Computed maximum atomic spin moments of crystals of four elements

I calculated the maximum atomic spin moments of 9 crystals of four elements with HSE03, using VASP, and collected the results in the following table. For the geometry, structures that had previously been relaxed with PBE were used. The column with the mean atomic mass was added from the formulas and was not an output of the calculations.

```
crystal             mean atomic mass (u)  max. spin moment of an atom (μB)
AlGaFeF9 (P3m1)                       27                             4.392
Ca2TaFeO6 (P4/mmm)                    41                             4.252
Ca2NbFeO6 (P4/mmm)                    32                             4.246
Li4MnCuO4 (P2/m)                      21                             2.967
YCr2BiO6 (R3)                         50                             2.936
LaYCr2O6 (R3)                         43                             2.807
CoNi2WO6 (R3)                         46                             2.665
Ba2TaCoO6 (P4/mmm)                    61                             2.585
TaNb2VO8 (Cmmm)                       45                             2.266
```

Of all the crystals in the table, AlGaFeF9 had the largest maximum atomic spin moment (4.392 μB), and TaNb2VO8 had the smallest maximum atomic spin moment (2.266 μB). I found that a larger maximum atomic spin moment usually went together with a lower mean atomic mass.

Ca2TaFeO6 and Li4MnCuO4 went against this. With 4.252 μB, Ca2TaFeO6 had a larger maximum atomic spin moment than Li4MnCuO4, which had 2.967 μB. Even so, the mean atomic mass of Ca2TaFeO6, 41 u, was higher than that of Li4MnCuO4, 21 u. The mean maximum atomic spin moment was 4.297 μB for the 3 crystals that contain iron and 2.704 μB for the remaining ones. For Li4MnCuO4 and YCr2BiO6, the maximum atomic spin moment was nearly equal, 2.967 μB against 2.936 μB, yet the mean atomic mass differed clearly, 21 u against 50 u.